Gathered in the table are 7 crystals that contain tin, together with their formation energy, Grüneisen parameter and density as calculated with VASP using PBEsol.

| crystal | formation energy (eV/atom) | Grüneisen parameter at 300 K | density (g/cm³) |
|---|---|---|---|
| Mg2TiSnO6 (R3) | -2.613 | 1.293 | 4.794 |
| TiCd2SnO6 (R3) | -1.917 | 1.301 | 6.508 |
| GeSnO4 (I4_1md) | -1.737 | 1.161 | 6.519 |
| TiFe2Sn (Heusler) | -0.367 | 1.793 | 8.737 |
| AuPdSn (I4/mmm) | -0.334 | 2.368 | 12.632 |
| Mg8Ge3Sn (Pm-3m) | -0.257 | 1.387 | 3.276 |
| Nb6SnPb (Pm-3) | -0.081 | 1.854 | 9.967 |

At one end of the range of Grüneisen parameters stands AuPdSn with 2.368, at the other GeSnO4 with 1.161. On the whole, the Grüneisen parameter and the formation energy rise together: where the Grüneisen parameter is larger, the formation energy is usually higher too.

A counterexample is provided by Mg2TiSnO6, whose Grüneisen parameter is larger than that of GeSnO4 (1.293 against 1.161) while its formation energy is lower (-2.613 eV/atom against -1.737 eV/atom). Averaged over the 3 crystals that contain oxygen, the Grüneisen parameter is 1.252, while the other crystals average 1.851.